Crystals of space group P4/mmm: longitudinal speed of sound, density, Young's modulus and Debye temperature

The table below lists the longitudinal speed of sound, density, Young's modulus and Debye temperature of 8 crystals of space group P4/mmm, all calculated with WC in SIESTA 5.4.2.

| crystal | longitudinal speed of sound (km/s) | density (g/cm³) | Young's modulus (GPa) | elastic Debye temperature (K) |
|---|---|---|---|---|
| Mg4SiGe | 6.896 | 2.5 | 111 | 508.5 |
| Mg3BN3 | 8.319 | 2.7 | 138 | 660.1 |
| TiAl | 7.396 | 3.9 | 176 | 557.6 |
| CaCuO2 | 6.973 | 4.8 | 191 | 575.7 |
| Cd3BN3 | 4.915 | 6.9 | 96 | 317.5 |
| Y2ZnRh | 4.357 | 7.0 | 89 | 266.2 |
| LaSn2Pb | 3.336 | 8.7 | 72 | 196.3 |
| ZrHfN2 | 6.878 | 10.6 | 414 | 575.7 |

The density ranges from 2.5 g/cm³ for Mg4SiGe up to 10.6 g/cm³ for ZrHfN2. Here the density and the longitudinal speed of sound tend to move in opposite directions.

Not every pair follows this. Although TiAl has a higher density than Mg4SiGe (3.9 g/cm³ against 2.5 g/cm³), its longitudinal speed of sound is higher (7.396 km/s against 6.896 km/s). Likewise, ZrHfN2 and Y2ZnRh do not follow the tendency. For ZrHfN2 we find a density of 10.6 g/cm³ and a longitudinal speed of sound of 6.878 km/s, for Y2ZnRh a density of 7.0 g/cm³ and a longitudinal speed of sound of 4.357 km/s. So ZrHfN2 has the higher density, while its longitudinal speed of sound is higher.